Formation energy and effective hole mass of crystals that contain phosphorus

The table below lists the formation energy and effective hole mass of 18 crystals that contain phosphorus, calculated with PBEsol in VASP 6.6.1.

\begin{tabular}{lrrr}
\hline
crystal & structure & formation energy (eV/atom) & hole mass (mₑ) \\
\hline
CdSnP2 & I-42d & -0.0855 & 0.088 \\
AlIn4As3P2 & I-4m2 & -0.2367 & 0.076 \\
AlGaSbP & Cm & -0.2396 & 0.162 \\
GaInAsP & I2\_12\_12\_1 & -0.2554 & 0.077 \\
Al12BiSb4AsP6 & Cm & -0.2718 & 0.224 \\
Al4Sb2AsP & I-4 & -0.2843 & 0.261 \\
B3AsP2 & Imm2 & -0.2937 & 0.274 \\
AlGa2BP4 & Cm & -0.3144 & 0.255 \\
B6AsP5 & Cm & -0.3594 & 0.273 \\
Al6GaBP8 & F-43m & -0.4329 & 0.330 \\
Al2InP2N & I-4m2 & -0.4767 & 0.186 \\
Rb5PI2 & P4/mmm & -0.7436 & 1.914 \\
Mg6AsP2Br3 & R32 & -0.7713 & 0.546 \\
LuNiP & half-Heusler & -0.9911 & 0.230 \\
Ca3P4 & Fdd2 & -1.0029 & 1.149 \\
Al6PN5 & Cm & -1.1806 & 0.737 \\
CrPO4 & Cmcm & -2.1684 & 2.189 \\
BaAlPO3F2 & P-62c & -2.5212 & 3.239 \\
\hline
\end{tabular}

Crystals with a larger effective hole mass tend to have a lower formation energy. Compare Al4Sb2AsP and Al2InP2N: the effective hole mass is 0.261 mₑ for Al4Sb2AsP and 0.186 mₑ for Al2InP2N, so Al4Sb2AsP has the larger effective hole mass. Its formation energy, however, is higher: −0.2843 eV/atom against −0.4767 eV/atom. The effective hole mass ranges from 0.076 mₑ for AlIn4As3P2 to 3.239 mₑ for BaAlPO3F2.